The following table covers 10 crystals of three elements and gives their mean nearest-neighbour distance, density and formation energy as calculated with MACE-MPA-0+D3(BJ) in MACE.

```
crystal            mean nearest-neighbour distance (Å)  density (g/cm³)  formation energy (eV/atom)
Zn3Be2O5 (Imm2)                                 1.7666            5.042                       −2.02
LiTaO3 (Cmcm)                                   1.9199            5.478                       −2.70
ScGaO3 (P6_3/mmc)                               1.9775            4.840                       −2.92
MgZn3O4 (Cm)                                    1.9790            4.893                       −1.89
NaAgO (P4/mmm)                                  2.1753            5.262                       −0.84
LiBeAs (P4/nmm)                                 2.4043            3.679                       −0.50
NaGaBr4 (Cmcm)                                  2.4607            3.320                       −1.35
ScCuBr4 (C2/m)                                  2.6301            4.517                       −1.44
Bi3SbSe6 (R-3m)                                 2.8657            7.306                       −0.41
Cs3BiBr6 (Fm-3m)                                3.2035            3.826                       −1.64
```

Bi3SbSe6 tops the table in formation energy with −0.41 eV/atom. ScGaO3 sits at the bottom with −2.92 eV/atom. A larger mean nearest-neighbour distance usually goes with a higher formation energy in this set. Cs3BiBr6 and LiBeAs go the other way. Cs3BiBr6 has the larger mean nearest-neighbour distance, 3.2035 Å against 2.4043 Å, and still its formation energy is lower, −1.64 eV/atom against −0.50 eV/atom. ScGaO3 also breaks the pattern. It has the larger mean nearest-neighbour distance (1.9775 Å against 1.7666 Å for Zn3Be2O5), yet its formation energy is lower (−2.92 eV/atom against −2.02 eV/atom). The mean formation energy is −2.07 eV/atom over the 5 crystals that contain oxygen and −1.07 eV/atom over the others.